### Crystals that contain aluminium: minimum direct gap, effective electron mass and effective hole mass

The data cover 19 crystals that contain aluminium. For each one the table gives the minimum direct gap, effective electron mass and effective hole mass. We calculated them with PBE, using PySCF. The crystal structures were relaxed with PBEsol before these calculations.

```
crystal     structure  minimum direct gap (eV)  electron mass (mₑ)  hole mass (mₑ)
InAlSb2          P3m1                      0.4               0.130           0.098
AlInAsP          Pmm2                      1.1               0.106           0.186
Al2SbAs         P-4m2                      0.8               0.152           0.198
Al6As5P          P3m1                      2.0               0.383           0.268
Al6SbAs2P3         C2                      1.2               0.280           0.279
Sc2AlInN4      P4/mmm                      0.8               0.286           0.297
Al2SbAs        Pmn2_1                      1.0               0.366           0.336
Al2CuAgSe4        I-4                      1.0               0.122           0.375
YScAlN3          P3m1                      1.5               0.275           0.429
Ga3AlN4            Pm                      2.4               0.211           0.565
AlB3N4          P-43m                      3.6               0.403           0.656
YAlInN3          P3m1                      2.0               0.432           0.667
ScAlInN3         P3m1                      2.3               0.536           0.682
ScAlGaN3         P3m1                      2.1               0.474           0.699
Y3Al2InN6        P3m1                      1.4               0.261           0.808
ScAl2GaN4        P3m1                      3.1               0.940           0.831
Al2SeS         Pmn2_1                      1.9               0.875           0.871
LuAl2BiO6       Fm-3m                      2.3               0.235           0.918
YAlO3            P3m1                      3.1               0.384           1.290
```

Sorting by effective hole mass roughly sorts by minimum direct gap too. Crystals with a larger effective hole mass mostly have a larger minimum direct gap. Compare Al2SeS and Ga3AlN4. Al2SeS has the larger effective hole mass, 0.871 mₑ against 0.565 mₑ. But its minimum direct gap is smaller, 1.9 eV against 2.4 eV.